Listed below are 9 crystals that contain antimony together with their Young's modulus, entropy at 298 K and volume per atom, as calculated in UPET at the PET-OMAD-S level.

| crystal | Young's modulus (GPa) | entropy at 298 K (J/(K·mol of atoms)) | volume per atom (Å³) |
|---|---|---|---|
| K3NaMg4Sb4 (I4mm) | 35 | 40 | 30.2 |
| AlGa3Sb4 (P-43m) | 68 | 38 | 28.7 |
| K2Mg2SbP (Imma) | 40 | 36 | 28.1 |
| Ca2MgCd3Sb4 (Cm) | 56 | 43 | 27.7 |
| K4Mg4SbP3 (I4mm) | 44 | 34 | 26.3 |
| Mg3Sb2 (P-3m1) | 51 | 37 | 25.7 |
| YSc3Sb4 (Pm-3m) | 90 | 37 | 25.6 |
| NbVFe2Sb2 (P-4m2) | 146 | 29 | 16.4 |
| Nb2Fe2SbAs (P-4m2) | 206 | 28 | 16.1 |

The volume per atom and the entropy at 298 K tend to rise together: a larger volume per atom mostly goes with a higher entropy at 298 K. One case running against this is AlGa3Sb4, whose volume per atom (28.7 Å³) exceeds that of Ca2MgCd3Sb4 (27.7 Å³) while its entropy at 298 K (38 J/(K·mol of atoms)) is lower than that of Ca2MgCd3Sb4 (43 J/(K·mol of atoms)). The mean entropy at 298 K is 38 J/(K·mol of atoms) among the 5 crystals that contain magnesium and 33 J/(K·mol of atoms) among those that do not.